### The elastic constant C33, elastic constant C12 and effective electron mass of crystals of three elements

This section records the elastic constant C33, elastic constant C12 and effective electron mass calculated for 13 crystals of three elements. All values came from PBE calculations carried out in VASP.

```
crystal   structure  C33 (GPa)  C12 (GPa)  electron mass (mₑ)
Zn3Te2Se     P6_3mc      94.22         34                 0.1
YGaP2          P3m1     107.96         34                 0.1
ZnSiN2         P3m1     367.41        113                 0.2
MgZnO2        P-6m2     194.72        123                 0.2
Al2GaN3        P3m1     407.88        109                 0.3
LiAgCl2      P4/mmm      51.75         29                 0.3
Al4InP5         R3m     153.90         49                 0.4
SiGeO4        I-4m2     294.33        103                 0.4
Sc2CdS4         I-4      34.46         19                 0.8
MnCdS2        P-3m1     142.06         60                 0.8
B2TeS2       I4_1md     144.08         19                 0.9
YAgS2          R-3m      72.65         53                 1.1
LiTaO3          R-3     115.74        107                 2.9
```

The values did not reveal any clear connection between the elastic constant C33 and the effective electron mass. The 3 crystals that contain oxygen had a mean effective electron mass of 1.2 mₑ, compared with 0.5 mₑ for the others.